# Table of change in volume per atom, substitution energy and distance to the site's neighbours for cadmium-doped crystals

For 18 cadmium-doped crystals, the change in volume per atom, substitution energy and distance to the site's neighbours were computed with SevenNet-0 using SevenNet 0.13.0, and the results are collected in the following table.

| crystal | crystal structure | defect | change in volume (%) | substitution energy (eV) | mean distance to neighbours (Å) |
|---|---|---|---|---|---|
| TaNbAl2O8 | Cm | Cd-doped, cell of 36 atoms | 4.77 | 6.8 | 2.234 |
| YGaO3 | Pnma | Cd-doped, cell of 40 atoms | 3.45 | 3.6 | 2.240 |
| AlGa2InO6 | R3 | Cd-doped, cell of 40 atoms | 3.33 | 6.4 | 2.256 |
| AlGaIn2N4 | P3m1 | Cd-doped, cell of 32 atoms | 3.29 | 4.0 | 2.253 |
| Li3Bi | Fm-3m | Cd-doped, cell of 32 atoms | 3.04 | 1.0 | 3.041 |
| Sc2GaInO6 | R3 | Cd-doped, cell of 40 atoms | 3.01 | 3.0 | 2.294 |
| Al2SiO5 | Pnma | Cd-doped, cell of 32 atoms | 2.98 | 7.4 | 2.111 |
| InF3 | R-3c | Cd-doped, cell of 32 atoms | 2.93 | 3.5 | 2.230 |
| AlCu3 | Cu3Au type | Cd-doped, cell of 32 atoms | 2.13 | 0.6 | 2.705 |
| Al3Pt2 | P-3m1 | Cd-doped, cell of 30 atoms | 2.12 | 1.4 | 2.773 |
| PdPtSi2 | P2_1/m | Cd-doped, −3% biaxial strain in the (010) plane, cell of 32 atoms | 1.83 | 2.1 | 2.809 |
| AlGa5N6 | P3m1 | Cd-doped, cell of 48 atoms | 1.62 | 3.3 | 2.167 |
| ZnInAsSe | R3m | Cd-doped, cell of 28 atoms | 1.40 | 0.0 | 2.713 |
| AlGaAg2Se4 | I-4 | Cd-doped, cell of 32 atoms | 1.35 | 0.5 | 2.649 |
| SrAl2GaAs | P3m1 | Cd-doped, cell of 30 atoms | 1.19 | 0.8 | 2.703 |
| YAgO2 | P6_3/mmc | Cd-doped, +1.2% biaxial strain in the (0001) plane, cell of 32 atoms | 0.40 | -0.6 | 2.057 |
| InCu3O2 | R-3m | Cd-doped, cell of 24 atoms | -0.05 | 0.3 | 2.339 |
| NaCrSe2 | R-3m | Cd-doped, cell of 28 atoms | -0.63 | 1.4 | 2.923 |

The smallest change in volume per atom was calculated for Cd-doped NaCrSe2, -0.63 %, whereas Cd-doped TaNbAl2O8 reaches the largest change in volume per atom in the set, 4.77 %. When the crystals are compared in pairs, the one with the larger change in volume per atom usually also has the higher substitution energy. A counterexample is Cd-doped Li3Bi, whose change in volume per atom (3.04 %) is larger than that of Cd-doped AlGa5N6 (1.62 %) but whose substitution energy (1.0 eV) is lower than the value for Cd-doped AlGa5N6 (3.3 eV). Cd-doped ZnInAsSe and Cd-doped NaCrSe2 likewise depart from the tendency. The change in volume per atom of Cd-doped ZnInAsSe is larger (1.40 % versus -0.63 %), but its substitution energy of 0.0 eV is lower than the 1.4 eV obtained for Cd-doped NaCrSe2.

Energies are given for neutral defects, with the pure elements as reference for the exchanged atoms.